## Table of work function and maximum atomic spin moment for films that contain platinum

For 7 films that contain platinum, I computed the work function and maximum atomic spin moment with VASP 6.6.1 at the PBE level, and the results are collected in the following table.

| crystal | crystal structure | film | work function (eV) | max. spin moment of an atom (μB) |
|---|---|---|---|---|
| AlNi6Pt(111) | – | 8 Å, Al at the surface | 4.979 | 0.45 |
| Ni6PtGe(111) | – | 8 Å, Ge at the surface | 4.894 | 0.49 |
| Ni3Pt(111) | Cu3Au type | 4.2 Å | 5.180 | 0.76 |
| Ni3AuPt(100) | – | 8 Å, Au at the surface | 5.008 | 0.78 |
| Fe2NiPt(010) | C2/m | 8.0 Å | 4.454 | 3.04 |
| FeNi2Pt(110) | Pmmm | 8.5 Å | 5.087 | 3.04 |
| FePt(10-10) | R-3m | 6.3 Å | 4.948 | 3.12 |

Sorting the crystals by maximum atomic spin moment does not bring their work functions into any recognizable pattern. Of the crystals in the table, 3 contain iron. Their mean maximum atomic spin moment is 3.07 μB, compared with 0.62 μB for the remaining ones.